# Maximum atomic spin moments in a set of crystals that contain nitrogen

Listed here are 9 crystals that contain nitrogen with their maximum atomic spin moments, calculated at the optB88-vdW level using VASP 6.6.1. The structures used here had previously been relaxed with PBEsol. Unlike the other columns, the mean atomic mass was not calculated but derived from the formula of each crystal.

```
crystal      structure  mean atomic mass (u)  max. spin moment of an atom (μB)
VAlN2            P-4m2                    26                             1.527
Co5N8            F-43m                    31                             0.161
Fe2GeN4         spinel                    34                             1.716
Co2NF              R3m                    38                             1.854
Mn3AlN           Pm-3m                    41                             0.909
NbCrCN             R3m                    43                             1.956
VFeCo2N           Pmmm                    48                             1.629
Mn3Co3Ni2N2      P-4m2                    49                             2.496
Mn3Co3Ni2N2       Pmmm                    49                             2.436
```

The maximum atomic spin moment ranges from 0.161 μB for Co5N8 to 2.496 μB for Mn3Co3Ni2N2 (P-4m2). Where one crystal has a larger maximum atomic spin moment than another, its mean atomic mass is in most cases higher too. Compared with Mn3AlN, Fe2GeN4 has a larger maximum atomic spin moment, 1.716 μB against 0.909 μB. Its mean atomic mass, however, is lower: 34 u for Fe2GeN4 and 41 u for Mn3AlN.